The table below lists the volume per atom and Debye temperature of 7 crystals of four elements, all calculated with rigid-ion Morse in LAMMPS 22 Jul 2025.

```
crystal	structure	volume per atom (Å³)	elastic Debye temperature (K)
Ti2MnNi3O8	R-3m	10.85	589.9
BaSrZrO4	Cmcm	16.46	422.2
Sr3Zr2SnO9	Cmmm	14.09	573.2
SrNiSi2O6	C2/c	11.74	550.7
SrCaZr2O6	Imm2	13.63	589.3
Ba3Sr2CaO6	P-62m	18.24	304.0
Ba2SrZr3O9	Cmmm	14.64	564.2
```

Of all the crystals listed, Ti2MnNi3O8 has the highest Debye temperature (589.9 K) and Ba3Sr2CaO6 the lowest (304.0 K). The volume per atom and the Debye temperature broadly move in opposite directions: the crystals with a larger volume per atom are, for the most part, those with a lower Debye temperature. This does not hold for every pair. Although the volume per atom of Sr3Zr2SnO9 (14.09 Å³) is larger than that of SrNiSi2O6 (11.74 Å³), the Debye temperature of Sr3Zr2SnO9 is higher: 573.2 K against 550.7 K. Of the crystals listed, 3 contain barium. Their mean Debye temperature is 430.1 K, against 575.8 K for the others.

Calculations of this sort leave open whether all of these crystals can be made. Some of them exist only on paper.